### Calculated density and formation energy for crystals of space group C2/m

Calculated density and formation energy of 7 crystals of space group C2/m (PBEsol, VASP 6.6.1). The mean atomic mass requires no calculation, only the formula.

| crystal | density (g/cm³) | formation energy (eV/atom) | mean atomic mass (u) |
|---|---|---|---|
| Li2CO3 | 2.31 | −1.877 | 12.31 |
| Ti2MoSnS8 | 3.96 | −0.894 | 47.24 |
| NbMo5N6 | 9.15 | −0.739 | 54.72 |
| Pd3Sb4 | 9.10 | −0.369 | 115.19 |
| W5Se8 | 10.34 | −0.295 | 119.31 |
| AuSe | 10.34 | −0.056 | 137.97 |
| InPb | 9.58 | 0.004 | 161.01 |

A higher density tends to go with a higher formation energy, with some exceptions. W5Se8 is an exception: its density is higher than that of InPb (10.34 g/cm³ against 9.58 g/cm³), yet its formation energy is lower (−0.295 eV/atom against 0.004 eV/atom).